**Carbon-doped crystals that contain nitrogen: calculated distance to the site's neighbours, gap between filled and empty levels and change in volume per atom**

Calculated distance to the site's neighbours, gap between filled and empty levels and change in volume per atom are given below for 11 carbon-doped crystals that contain nitrogen. All values were obtained with r2SCAN using VASP.

```json
[
  {"crystal": "AlGa3P2N2", "crystal structure": "P3m1", "defect": "C-doped, cell of 32 atoms", "mean distance to neighbours (Å)": 2.02, "gap between filled and empty levels (eV)": 0.0, "change in volume (%)": -0.5},
  {"crystal": "YSc2AlN4", "crystal structure": "Cm", "defect": "C-doped, cell of 32 atoms", "mean distance to neighbours (Å)": 2.27, "gap between filled and empty levels (eV)": 0.0, "change in volume (%)": 0.8},
  {"crystal": "YSc2Al2N5", "crystal structure": "R3m", "defect": "C-doped, cell of 40 atoms", "mean distance to neighbours (Å)": 2.19, "gap between filled and empty levels (eV)": 0.0, "change in volume (%)": 0.7},
  {"crystal": "GaIn3N4", "crystal structure": "P3m1", "defect": "C-doped, cell of 32 atoms", "mean distance to neighbours (Å)": 2.16, "gap between filled and empty levels (eV)": 0.0, "change in volume (%)": 0.5},
  {"crystal": "In3P2N", "crystal structure": "Pm", "defect": "C-doped, cell of 24 atoms", "mean distance to neighbours (Å)": 2.21, "gap between filled and empty levels (eV)": 0.0, "change in volume (%)": 0.4},
  {"crystal": "GaAlN2", "crystal structure": "Cm", "defect": "C-doped, cell of 24 atoms", "mean distance to neighbours (Å)": 1.97, "gap between filled and empty levels (eV)": 0.3, "change in volume (%)": 1.5},
  {"crystal": "ScIn5N6", "crystal structure": "R3", "defect": "C-doped, cell of 24 atoms", "mean distance to neighbours (Å)": 2.20, "gap between filled and empty levels (eV)": 0.4, "change in volume (%)": 0.9},
  {"crystal": "Ca3LiMgB3N6", "crystal structure": "R-3m", "defect": "C-doped, cell of 28 atoms", "mean distance to neighbours (Å)": 1.42, "gap between filled and empty levels (eV)": 0.5, "change in volume (%)": 1.4},
  {"crystal": "Sr2BrN", "crystal structure": "R-3m", "defect": "C-doped, cell of 28 atoms", "mean distance to neighbours (Å)": 2.73, "gap between filled and empty levels (eV)": 0.8, "change in volume (%)": 1.5},
  {"crystal": "YScAl4N6", "crystal structure": "Cm", "defect": "C-doped, cell of 36 atoms", "mean distance to neighbours (Å)": 2.03, "gap between filled and empty levels (eV)": 1.1, "change in volume (%)": 0.9},
  {"crystal": "Si3N4", "crystal structure": "P31c", "defect": "C-doped, cell of 28 atoms", "mean distance to neighbours (Å)": 1.81, "gap between filled and empty levels (eV)": 1.8, "change in volume (%)": 1.1}
]
```

On the whole, the change in volume per atom tends to be larger where the gap between filled and empty levels is larger. C-doped YScAl4N6 does not follow this pattern: its gap between filled and empty levels is larger than that of C-doped GaAlN2 (1.1 eV against 0.3 eV), yet its change in volume per atom is smaller (0.9 % against 1.5 %).